# Crystals of space group Cmc2_1 that contain oxygen compared by density and mean nearest-neighbour distance

I ran SevenNet-0 calculations in SevenNet for 18 crystals of space group Cmc2_1 that contain oxygen, and the table collects the resulting density and mean nearest-neighbour distance. The mean atomic mass is not a result of the calculations. I read it off the formula.

| crystal | density (g/cm³) | mean atomic mass (u) | mean nearest-neighbour distance (Å) |
|---|---|---|---|
| LaTaO4 | 7.547 | 63.98 | 2.0405 |
| BaSnPbO4 | 7.441 | 75.32 | 2.1988 |
| NbBiO4 | 6.958 | 60.98 | 2.0420 |
| TaGaO4 | 6.707 | 52.44 | 1.9045 |
| Hf2N2O | 6.561 | 80.20 | 1.9815 |
| TaAlO4 | 6.148 | 45.32 | 1.8519 |
| Cs2PbO3 | 6.086 | 86.84 | 2.4438 |
| BaSrSnO4 | 5.931 | 58.24 | 2.2220 |
| Zn2CdO3 | 5.847 | 48.53 | 2.0339 |
| La3AlO6 | 5.686 | 53.97 | 2.0726 |
| La2Ti2O7 | 5.609 | 44.14 | 1.9802 |
| Rb2PbO3 | 5.509 | 71.02 | 2.3783 |
| LaY2AlO6 | 5.159 | 43.97 | 2.0192 |
| Y3AlO6 | 4.824 | 38.97 | 2.0044 |
| NbSbO5 | 4.765 | 42.09 | 1.9572 |
| MgZn2O3 | 4.549 | 33.84 | 1.9945 |
| Na2FeO3 | 2.819 | 24.97 | 1.9813 |
| Li2PNO2 | 2.546 | 15.14 | 1.7165 |

Crystals with a higher mean atomic mass mostly turn out to have a larger mean nearest-neighbour distance as well. The rule does not hold for TaGaO4 compared with Y3AlO6. Its mean atomic mass is higher (52.44 u versus 38.97 u), but its mean nearest-neighbour distance is smaller (1.9045 Å versus 2.0044 Å). A further case is Hf2N2O compared with La3AlO6. Here Hf2N2O has the higher mean atomic mass (80.20 u, against 53.97 u for La3AlO6), and still its mean nearest-neighbour distance of 1.9815 Å is smaller than the 2.0726 Å I obtained for La3AlO6. Of all the crystals in the table, Cs2PbO3 has the largest mean nearest-neighbour distance, 2.4438 Å. The smallest mean nearest-neighbour distance, 1.7165 Å, belongs to Li2PNO2.